The formation energy and mean nearest-neighbour distance of crystals of three elements

This table collects the calculated formation energy and mean nearest-neighbour distance of 8 crystals of three elements. All values come from PET-OMat-S calculations carried out in UPET.

```
crystal    structure  formation energy (eV/atom)  mean nearest-neighbour distance (Å)
Al12Cu3Pt      Im-3m                      -0.135                                 2.75
Co5AuSn2        Amm2                       0.141                                 2.57
HfSi5N8           Pm                      -1.111                                 1.76
BaGa2As2      P2_1/c                      -0.639                                 2.69
Sc5Al3N8        C2/m                      -1.619                                 2.15
Ta3NbW4         Pmmm                      -0.063                                 2.79
Co3NiSi2      P2_1/m                      -0.474                                 2.31
TiAlCu2         P4mm                      -0.204                                 2.56
```

On the whole, a higher formation energy goes with a larger mean nearest-neighbour distance. Co5AuSn2 is an exception: its formation energy is higher than that of Al12Cu3Pt (0.141 eV/atom against -0.135 eV/atom), yet its mean nearest-neighbour distance is smaller (2.57 Å against 2.75 Å). The comparison of TiAlCu2 with BaGa2As2 gives a further exception. The formation energy is -0.204 eV/atom for TiAlCu2 and -0.639 eV/atom for BaGa2As2, so TiAlCu2 has the higher formation energy, yet its mean nearest-neighbour distance of 2.56 Å is smaller than the value of 2.69 Å for BaGa2As2. The highest formation energy in the table belongs to Co5AuSn2, at 0.141 eV/atom, and the lowest to Sc5Al3N8, at -1.619 eV/atom.